### Crystals of two elements: density and volume per atom

Ran 10 crystals of two elements in VASP with r2SCAN. The table lists the resulting density and volume per atom.

| crystal | structure | density (g/cm³) | volume per atom (Å³) |
|---|---|---|---|
| HfS | WC type | 10.27 | 17.02 |
| NiO | P4_2/mmc | 6.40 | 9.69 |
| In2Tl | P6/mmm | 8.56 | 28.07 |
| GaN | P6_3/mmc | 6.19 | 11.23 |
| TaCl4 | P4/mcc | 3.63 | 29.49 |
| HgS | P4_2/mnm | 7.03 | 27.49 |
| GaAu3 | Cu3Au type | 15.97 | 17.17 |
| Ru3Mo | P3m1 | 11.76 | 14.09 |
| Ti3Al | P6_3/mmc | 4.28 | 16.56 |
| SO3 | R-3c | 4.32 | 7.69 |

GaAu3 has the highest density in the table, 15.97 g/cm³. TaCl4 has the lowest, 3.63 g/cm³. Sorting by volume per atom says little about density here. For density we take the mean atomic mass and divide it by the volume per atom. In u and Å³, the factor 1.6605 converts this to g/cm³. HfS and GaAu3 barely differ in volume per atom (17.02 Å³, 17.17 Å³). In density they are well apart (10.27 g/cm³, 15.97 g/cm³).